Comparing point defects in crystals that contain aluminium by change in volume per atom and maximum gap near the Fermi level

This step of the workflow collects the change in volume per atom and maximum gap near the Fermi level of 14 point defects in crystals that contain aluminium, each calculated with r2SCAN using the unnamed code.

```
crystal       crystal structure                      defect  change in volume (%)  max. gap near the Fermi level (eV)
TiAl2O5                    Cmcm   S-doped, cell of 48 atoms                   4.6                               2.777
AlGa5N6                      Cm  Si-doped, cell of 48 atoms                   0.0                               2.739
AlGa2N3                    Imm2                      25% Sn                   7.0                               1.897
LaAlO3                     R-3c                      25% Ru                   3.9                               1.833
AlN                 zinc blende  Mn-doped, cell of 54 atoms                   0.5                               1.832
Zn3AlInO6                   R3m  Ga-doped, cell of 44 atoms                   0.6                               1.804
Al5GaAs6                   Pmm2   S-doped, cell of 48 atoms                  -0.4                               1.775
AlAgO2                     R-3m  Ga-doped, cell of 28 atoms                   1.2                               1.770
AlGa2P3                    P3m1  Zn-doped, cell of 36 atoms                  -0.2                               1.600
Zn2AlCuS4                 I-42m  Ge-doped, cell of 40 atoms                   1.1                               0.843
Zn3Al2Se6                    R3  Sn-doped, cell of 44 atoms                   1.3                               0.839
ScAlGa2In2N6                 Cm   C-doped, cell of 36 atoms                   0.6                               0.797
AlAgHg2S4                 I-42m  Cd-doped, cell of 40 atoms                   1.3                               0.796
Al3GaIn2N6                 P3m1  Ge-doped, cell of 36 atoms                   4.6                               0.620
```

Looking at the change in volume per atom column, AlGa2N3 with 25% Sn comes out on top with 7.0 % and S-doped Al5GaAs6 at the bottom with -0.4 %. There is no clear connection here between the change in volume per atom and the maximum gap near the Fermi level.